# Calculated refractive index, static permittivity and Debye temperature of crystals of space group R3c

Here we compare 11 crystals of space group R3c by their refractive index, static permittivity and Debye temperature. The values are not measured but calculated, with PBEsol in VASP 6.6.1.

| crystal | long-wavelength refractive index | static relative permittivity | elastic Debye temperature (K) |
|---|---|---|---|
| Na3AsS3 | 2.20 | 12.06 | 269.4 |
| ScGaO3 | 2.16 | 17.98 | 591.5 |
| CsGeF3 | 1.61 | 7.22 | 128.5 |
| Au3PS3 | 3.24 | 11.11 | 120.6 |
| NaNbO3 | 2.33 | 52.52 | 500.3 |
| YInO3 | 2.12 | 14.06 | 425.6 |
| HfCdO3 | 2.24 | 24.92 | 420.1 |
| LiTaO3 | 2.28 | 40.40 | 526.5 |
| ScInO3 | 2.19 | 16.50 | 512.2 |
| LuYO3 | 2.04 | 15.22 | 426.7 |
| ScAlO3 | 2.06 | 15.35 | 779.9 |

Of all the crystals listed, ScAlO3 has the highest Debye temperature (779.9 K) and Au3PS3 the lowest (120.6 K). On the whole, the static permittivity is higher where the Debye temperature is higher, though the tendency is not without exceptions. The tendency has exceptions. One is ScAlO3, which has a higher Debye temperature than NaNbO3 (779.9 K against 500.3 K) but a static permittivity of 15.35, lower than the 52.52 of NaNbO3. Averaged over the 8 crystals that contain oxygen, the Debye temperature is 522.9 K. Over the remaining crystals it is 172.8 K. In the series ScAlO3 779.9 K, ScGaO3 591.5 K, ScInO3 512.2 K, only one element changes, moving down its group, and the Debye temperature falls at each step.